Calculated density of states near the Fermi level, distance to the site's neighbours and change in volume per atom of point defects in crystals that contain molybdenum

This section reports the density of states near the Fermi level, distance to the site's neighbours and change in volume per atom of 8 point defects in crystals that contain molybdenum. The values were calculated with Quantum ESPRESSO, using PBEsol.

| crystal | crystal structure | defect | DOS within 0.4 eV of the Fermi level (states/eV per atom) | mean distance to neighbours (Å) | change in volume (%) |
|---|---|---|---|---|---|
| TaMoCN | P3m1 | 11.1% Sb | 0.339 | 2.45 | 1.79 |
| ZrMo2 | cubic Laves | 6.25% W | 0.617 | 2.67 | -0.01 |
| NiMo | P4/mmm | 25% W, +1.6% biaxial strain in the (001) plane | 0.990 | 2.63 | 0.14 |
| TaWMo2P4 | Pmm2 | 12.5% B | 0.361 | 2.40 | -2.62 |
| PtMo3 | Pm-3n | 25% Au | 0.888 | 2.79 | 0.57 |
| MoC | WC type | 12.5% Mn | 0.256 | 2.12 | -2.67 |
| W2Mo | I4/mmm | Fe-doped, cell of 27 atoms | 0.707 | 2.70 | -1.11 |
| W2MoN3 | P-6m2 | S-doped, cell of 24 atoms | 0.528 | 2.32 | 3.40 |

- The distances to the site's neighbours roughly follow the densities of states near the Fermi level, with the larger distances to the site's neighbours found mostly among the crystals of higher density of states near the Fermi level.
- This does not hold for NiMo with 25% W compared with Fe-doped W2Mo. With a higher density of states near the Fermi level, 0.990 states/eV per atom versus 0.707 states/eV per atom, NiMo with 25% W nonetheless has a smaller distance to the site's neighbours, 2.63 Å versus 2.70 Å.
- For S-doped W2MoN3 and TaMoCN with 11.1% Sb, the tendency is not followed either. S-doped W2MoN3 is found to have the higher density of states near the Fermi level of the two (0.528 states/eV per atom and 0.339 states/eV per atom, respectively), whereas the distance to the site's neighbours calculated for S-doped W2MoN3 (2.32 Å) is smaller than that calculated for TaMoCN with 11.1% Sb (2.45 Å).
- Of the crystals listed, NiMo with 25% W has the highest density of states near the Fermi level, 0.990 states/eV per atom, and MoC with 12.5% Mn has the lowest density of states near the Fermi level, 0.256 states/eV per atom.